Computed volume per atom, bulk modulus and Young's modulus of selected crystals that contain tungsten

I calculated the volume per atom, bulk modulus and Young's modulus for 8 crystals that contain tungsten with PET-OMAD-S, using UPET 0.3.1, and list the results below. I did not calculate the mean atomic mass. It follows from the chemical formula.

| crystal | structure | volume per atom (Å³) | mean atomic mass (u) | bulk modulus (GPa) | Young's modulus (GPa) |
|---|---|---|---|---|---|
| TaW14Mo | I-42m | 16.0 | 178.2 | 294 | 329.4 |
| Al3Ga3WO12 | R3 | 9.5 | 35.0 | 213 | 255.6 |
| W3MoSi8 | Cmmm | 13.4 | 72.7 | 212 | 395.4 |
| WMoGe2 | P2_1 | 15.1 | 106.3 | 205 | 275.0 |
| CrW2O9 | Cmmm | 14.3 | 47.0 | 174 | 269.5 |
| ZrAlWC | P-6m2 | 14.7 | 78.5 | 161 | 248.1 |
| TaAl7Rh3W | P312 | 14.8 | 71.9 | 159 | 176.1 |
| HfWS4 | Imma | 18.9 | 81.8 | 60 | 83.3 |

I see a general tendency for bulk modulus and Young's modulus to increase together. Al3Ga3WO12 goes against this. Its bulk modulus is higher than that of WMoGe2 (213 GPa against 205 GPa), yet its Young's modulus is lower (255.6 GPa against 275.0 GPa). Although the bulk modulus of Al3Ga3WO12 (213 GPa) is close to that of W3MoSi8 (212 GPa), their values of Young's modulus, 255.6 GPa and 395.4 GPa, are well separated.